Computed values for point defects in crystals that contain selenium: change in volume per atom and maximum gap near the Fermi level

For 9 point defects in crystals that contain selenium, the change in volume per atom and maximum gap near the Fermi level were calculated with r2SCAN+D3(BJ) using VASP 6.6.1, and the results are collected in the following table.

| crystal | crystal structure | defect | change in volume (%) | max. gap near the Fermi level (eV) |
|---|---|---|---|---|
| HfSe2 | CdI2 type | La-doped, cell of 27 atoms | 2.6 | 1.0 |
| W2SeS3 | P3m1 | P-doped, cell of 24 atoms | -1.2 | 0.6 |
| Mg2Al2Se5 | P-3m1 | In-doped, cell of 36 atoms | 1.4 | 1.6 |
| WSeS | P6_3mc | P-doped, cell of 24 atoms | -0.6 | 0.7 |
| HfSeS | P-3m1 | P-doped, cell of 24 atoms | -1.2 | 0.6 |
| BiSbTe2Se | P2/m | 12.5% I | 1.7 | 0.3 |
| InSe | R3m | 7.14% Ir | -5.6 | 1.0 |
| BiSb3Te5Se | R3m | Ge-doped, cell of 30 atoms | -1.5 | 0.3 |
| Hf2SeS3 | P3m1 | Lu-doped, cell of 24 atoms | -0.3 | 0.9 |

The change in volume per atom ranges from -5.6 % for InSe with 7.14% Ir to 2.6 % for La-doped HfSe2. For the crystals listed, the change in volume per atom and the maximum gap near the Fermi level appear to vary independently of each other.